Table of maximum shift of a host atom and outward shift of the neighbours for point defects in crystals that contain aluminium

For 11 point defects in crystals that contain aluminium, the table gives the maximum shift of a host atom and outward shift of the neighbours as calculated in VASP at the PBE level.

```
crystal      crystal structure                                                defect  max. shift of a host atom (Å)  mean outward shift of neighbours (Å)
Al3In3SbAs5                 Cm            Al vacancy (site 2 of 3), cell of 35 atoms                          0.439                                 −0.26
AlInAs2                    R3m  As vacancy (next to 1 Al and 3 In), cell of 27 atoms                          0.510                                 −0.25
AlGa4As4P                  R3m            As vacancy (site 3 of 4), cell of 29 atoms                          0.437                                 −0.25
Al3SbP2                     Cc             P vacancy (site 2 of 2), cell of 35 atoms                          0.566                                 −0.17
Al3AsP2                     Cm             P vacancy (site 4 of 4), cell of 23 atoms                          0.399                                 −0.12
Al2GaAsP2                   Cm             P vacancy (site 2 of 4), cell of 23 atoms                          0.558                                 −0.11
AlAuPt10P2                Pmmm           Pt vacancy (12-fold site), cell of 27 atoms                          0.244                                 −0.06
TiAl5CoMo               P4/mmm  Al vacancy (next to 8 Al and 4 Mo), cell of 31 atoms                          0.088                                 −0.04
ZnAl6SnN8                   Pm             N vacancy (site 3 of 6), cell of 31 atoms                          0.327                                 −0.02
AlGa3P4                   P3m1                   Ga-on-Al antisite, cell of 32 atoms                          0.009                                  0.01
TaAlO4                  I4_1md                   Ta-on-Al antisite, cell of 36 atoms                          0.170                                  0.08
```

The outward shift of the neighbours is largest for the Ta-on-Al antisite in TaAlO4, at 0.08 Å, and smallest for the Al vacancy in Al3In3SbAs5, at −0.26 Å. There is a tendency for the maximum shift of a host atom to be smaller when the outward shift of the neighbours is larger. The P vacancy in Al3SbP2 and the Al vacancy in Al3In3SbAs5 go against this tendency. The P vacancy in Al3SbP2 has the larger outward shift of the neighbours (−0.17 Å against −0.26 Å), yet its maximum shift of a host atom is larger: 0.566 Å against 0.439 Å. Likewise, the maximum shift of a host atom of the P vacancy in Al2GaAsP2 is larger than that of the As vacancy in AlGa4As4P (0.558 Å against 0.437 Å), even though the P vacancy in Al2GaAsP2 has the larger outward shift of the neighbours, −0.11 Å against −0.25 Å. The 5 crystals that contain arsenic have a mean outward shift of the neighbours of −0.20 Å, the others a mean of −0.03 Å.